Results for crystals of space group Pmmn: effective hole mass and mean nearest-neighbour distance

I ran PBEsol calculations in GPAW for 6 crystals of space group Pmmn, and the table gives the resulting effective hole mass and mean nearest-neighbour distance.

\begin{tabular}{lrr}
\hline
crystal & hole mass (mₑ) & mean nearest-neighbour distance (Å) \\
\hline
TiSiGe2O8 & 1.48 & 1.8415 \\
SiGe2SnO8 & 1.33 & 1.8553 \\
Ta2O5 & 2.17 & 1.9212 \\
Li6BiSb & 0.25 & 2.8275 \\
Cs3CuGe4 & 0.43 & 2.8905 \\
Cs3AgGe4 & 0.39 & 2.9440 \\
\hline
\end{tabular}

Ta2O5 had the largest effective hole mass in the table (2.17 mₑ), and Li6BiSb had the smallest effective hole mass (0.25 mₑ). There was a general tendency for a larger effective hole mass to go with a smaller mean nearest-neighbour distance. Ta2O5 and TiSiGe2O8 did not fit this. The effective hole mass of Ta2O5 was larger (2.17 mₑ against 1.48 mₑ), but its mean nearest-neighbour distance was larger, 1.9212 Å against 1.8415 Å. Taking only the 3 crystals that contain oxygen, I got a mean effective hole mass of 1.66 mₑ. The others gave a mean of 0.36 mₑ.